### Poisson's ratio and shear modulus of crystals of three elements

The table lists the calculated Poisson's ratio and shear modulus of 15 crystals of three elements, obtained with PET-MAD-S 1.6 in UPET.

```
crystal     structure  Poisson's ratio  shear modulus (GPa)
Hf4CN2          I-4m2           0.1947                  147
Al4Co3Ru        Im-3m           0.2020                  141
ZnGeN2           R-3m           0.2971                  102
TiW3Ge8            Pm           0.2258                  102
TiTaW6           Pmmm           0.2959                   98
TiWO4            Cmmm           0.3354                   88
Nb12Bi3Sb        Fm-3           0.2678                   79
Si2GeC          P-4m2           0.2511                   74
Ti3Nb2Al11       P4mm           0.2395                   68
Be6TeS5            Cm           0.2247                   61
BeCuN          P2_1/c           0.3509                   48
GaInSb2          Ima2           0.2721                   24
CdHg2Te3         P3m1           0.3952                    9
K4HgAs2          R-3m           0.3166                    7
CuAgBr2         P-4m2           0.4591                    3
```

The shear modulus ranges from 3 GPa for CuAgBr2 to 147 GPa for Hf4CN2. A higher shear modulus tends to go with a lower Poisson's ratio. Although the shear modulus of ZnGeN2 is higher than that of Be6TeS5 (102 GPa against 61 GPa), its Poisson's ratio is higher (0.2971 against 0.2247).